# Formation energy, birefringence and electronic permittivity across crystals that contain hydrogen

This screening covered 8 crystals that contain hydrogen. Their formation energy, birefringence and electronic permittivity were computed with r2SCAN in the unnamed plane-wave code and are collected in the table.

```
crystal           formation energy (eV/atom)  birefringence, extraordinary less ordinary index  electronic relative permittivity
TaNbH2O6 (R-3)                       −2.0985                                            −0.024                             6.527
La2HSe2F (P-6m2)                     −2.5519                                             0.020                             6.463
TaHO3 (R-3c)                         −2.1788                                            −0.038                             5.977
Cd4H5F3 (P-43m)                      −0.6288                                             0.000                             5.311
Li4HN (I4_1/a)                       −0.4587                                            −0.134                             4.598
MgH2 (rutile)                        −0.2645                                             0.008                             3.631
Cd2HF3 (Pn-3m)                       −1.7460                                             0.000                             3.314
CsRb3H4 (Pm-3m)                      −0.2513                                             0.000                             2.699
```

On the whole, the higher the electronic permittivity, the lower the formation energy. Compare Li4HN and Cd2HF3. The electronic permittivity of Li4HN (4.598) is higher than that of Cd2HF3 (3.314), but the formation energy of Li4HN (−0.4587 eV/atom) is higher than that of Cd2HF3 (−1.7460 eV/atom). La2HSe2F and CsRb3H4 mark the lower and upper limits of the formation energy, with −2.5519 eV/atom and −0.2513 eV/atom respectively.